Mean nearest-neighbour distance, density and net spin moment per atom of crystals that contain iridium

For 10 crystals that contain iridium I ran PBE calculations in GPAW 26.7.0 to get the mean nearest-neighbour distance, density and net spin moment per atom. The values are in the table. I took the mean atomic mass from the formula, not from the calculations.

```
crystal             mean atomic mass (u)  mean nearest-neighbour distance (Å)  density (g/cm³)  net moment per atom (μB)
MnIr (P4/mmm)                     123.58                                2.632            15.52                     0.000
Ni2Cu3Ir (P3m1)                    83.37                                2.545            11.23                     0.202
NiCuIr (P3m1)                     104.82                                2.545            13.65                     0.240
NiIr3 (Cu3Au type)                158.84                                2.690            19.16                     0.295
Co2PdIrGe2 (P-6m2)                 93.63                                2.508            11.35                     0.383
Sr2NiIrO6 (I4/m)                   52.21                                2.088             7.00                     0.488
BaMnIrAs2 (I-4m2)                 106.87                                2.664             8.24                     0.504
Sr2CoIrO6 (I4/m)                   52.24                                2.100             7.01                     0.596
Co2NiIr (Pmm2)                     92.19                                2.535            12.76                     1.106
Co4Ir (C2/m)                       85.59                                2.490            12.03                     1.386
```

The mean atomic mass and the mean nearest-neighbour distance tend to rise together in this table, although a few rows break the pattern. I note Co2PdIrGe2 as an exception. Against Ni2Cu3Ir, it has the higher mean atomic mass (93.63 u against 83.37 u), while its mean nearest-neighbour distance is smaller (2.508 Å against 2.545 Å). The mean nearest-neighbour distance runs from 2.088 Å for Sr2NiIrO6 up to 2.690 Å for NiIr3.